## Crystals that contain sulfur, calculated band gap and effective hole mass

This table gives 7 crystals that contain sulfur with their band gap and effective hole mass, calculated in SIESTA 5.4.2 with optB88-vdW. Structures were relaxed beforehand with r2SCAN. The mean atomic mass is fixed by the formula and is not a result of the runs.

```
crystal	structure	band gap (eV)	mean atomic mass (u)	hole mass (mₑ)
ZnAlGaS4	I-4	3.077	41.48	0.540
Mg3CdSeS3	Amm2	2.130	45.06	0.505
AlGaIn2S5O	Cm	0.487	50.26	1.203
Mg2CdHgSeS3	Amm2	1.367	67.10	0.414
Zn3TeSeS	Imm2	1.201	72.46	0.247
MgCdHg2SeS3	Pm	0.458	89.13	0.192
Cd3TeSeS	Imm2	0.508	95.98	0.160
```

Effective hole mass is largest for AlGaIn2S5O (1.203 mₑ) and smallest for Cd3TeSeS (0.160 mₑ). Crystals with a larger effective hole mass mostly have a lower mean atomic mass, with some exceptions. AlGaIn2S5O and ZnAlGaS4 go against this: AlGaIn2S5O has the larger effective hole mass (1.203 mₑ against 0.540 mₑ) but the higher mean atomic mass (50.26 u against 41.48 u). Crystals that contain cadmium (4 of them) average 0.318 mₑ in effective hole mass. The others average 0.663 mₑ. Calculations like these say nothing on whether all the crystals can be made. Some of them exist only on paper.